Every value in the table below is a calculated one: the unnamed code was used with r2SCAN+D3(BJ)-ATM to obtain the elastic constant C12, elastic constant C13 and elastic constant C33 of 8 crystals that contain arsenic.

```
crystal           C12 (GPa)  C13 (GPa)  C33 (GPa)
Ga3Sb2As (I-4m2)      20.69         42      96.57
GaAlAs2 (P-4m2)       27.04         55     118.86
Ga2SbAs (P3m1)        38.19         30     130.09
Al2SbAs (P3m1)        39.35         34     133.70
Al3Sb2As (P3m1)       40.95         30     134.91
AlAs (wurtzite)       53.02         36     164.11
AlGa2As2P (P3m1)      47.42         38     165.95
Al3AsP2 (P3m1)        54.86         44     173.59
```

The elastic constant C33 is highest for Al3AsP2 (173.59 GPa) and lowest for Ga3Sb2As (96.57 GPa). If you sort the table by elastic constant C33, you will find that a higher elastic constant C33 generally means a higher elastic constant C12. Look at AlGa2As2P and AlAs to see that the rule is not strict: AlGa2As2P has a higher elastic constant C33 (165.95 GPa against 164.11 GPa), but a lower elastic constant C12 (47.42 GPa against 53.02 GPa). The 4 crystals that contain antimony have a mean elastic constant C33 of 123.82 GPa, while the rest average 155.63 GPa.